Volume per atom, density and band gap for a set of crystals of space group I4/m

The volume per atom, density and band gap of 9 crystals of space group I4/m were computed with the unnamed plane-wave code, using r2SCAN+D3(BJ)-ATM, and are shown in the following table. The mean atomic mass column needs no calculation, since it follows from the formula alone.

```
crystal	volume per atom (Å³)	density (g/cm³)	band gap (eV)	mean atomic mass (u)
Ti4O5	9.94	5.039	0.00	30
TiAu4	16.81	16.509	0.00	167
V5S4	13.84	5.105	0.00	43
Sc5As4Se	20.20	4.962	0.00	60
YSc4N5	11.98	4.696	0.41	34
Sc4InN5	11.54	5.245	1.32	36
Mg4VO5	9.39	4.035	1.56	23
NbCl5	26.48	2.823	1.97	45
Sr2ZrTiO6	12.82	5.316	3.13	41
```

Crystals with a higher mean atomic mass mostly have a larger volume per atom as well. One exception is TiAu4. Its mean atomic mass is higher than that of NbCl5 (167 u against 45 u), and still its volume per atom, at 16.81 Å³, is smaller than that of NbCl5, at 26.48 Å³.